This table gives computed density, formation energy, volume per atom and density of states near the Fermi level for 10 crystals of space group P3m1. The calculations used LDA as implemented in VASP.

| crystal | density (g/cm³) | formation energy (eV/atom) | volume per atom (Å³) | DOS within 0.2 eV of the Fermi level (states/eV per atom) |
|---|---|---|---|---|
| MgMn2BiSb | 8.0 | 0.291 | 19.3 | 1.1 |
| HfCuN2 | 10.0 | -0.935 | 11.2 | 0.9 |
| TaCrWP3 | 10.3 | -0.693 | 13.7 | 0.6 |
| HfNbCr2Al2C2 | 7.4 | -0.377 | 12.7 | 0.5 |
| In2SbN | 6.6 | 0.212 | 22.9 | 0.4 |
| HfTiTaN3 | 12.2 | -1.901 | 10.2 | 0.4 |
| ZrWN | 11.8 | -0.924 | 13.5 | 0.3 |
| HfTaAlN3 | 11.9 | -1.624 | 10.0 | 0.2 |
| Si3Sn2Pb3 | 6.5 | 0.334 | 30.0 | 0.1 |
| B4PN3 | 3.4 | -0.880 | 7.0 | 0.1 |

The volume per atom spans from 7.0 Å³ for B4PN3 to 30.0 Å³ for Si3Sn2Pb3. A larger volume per atom usually goes with a higher formation energy in this set. The trend does not hold for HfCuN2 and B4PN3. HfCuN2 has a volume per atom of 11.2 Å³, which is larger than the 7.0 Å³ of B4PN3. Its formation energy of -0.935 eV/atom is still lower than the -0.880 eV/atom of B4PN3.